## Volume per atom and band gap for crystals that contain sodium

Below are 13 crystals that contain sodium with their volume per atom and band gap. Each value was computed in Quantum ESPRESSO at the PBEsol level. The band gaps here come from PBEsol. They are usually smaller than measured values.

```
crystal     structure  volume per atom (Å³)  band gap (eV)
KNaBr2         P4/mmm                  30.9          3.917
CsRbNaYCl6      F-43m                  29.9          5.056
NaBr             Cmcm                  27.5          3.620
K2Na4MnCl8     I4/mmm                  26.2          2.405
NaLi2Pb       Heusler                  21.0          0.000
Na2Pt        P6_3/mmc                  20.5          0.000
NaS         CsCl type                  18.8          0.000
NaSbF6          Fm-3m                  18.7          4.971
NaTl2RhF6       Fm-3m                  15.2          1.671
NaH2IO2          Cmcm                  14.3          2.445
Na2LiTlF6       Fm-3m                  13.8          3.407
Na2Li3F5       I4/mmm                  10.1          6.879
NaLi7O4            Cm                   8.9          4.315
```

The volume per atom gives no useful guide to the band gap for these crystals. NaS and NaSbF6 have nearly the same volume per atom, 18.8 Å³ and 18.7 Å³. Their band gap differs clearly: 0.000 eV against 4.971 eV.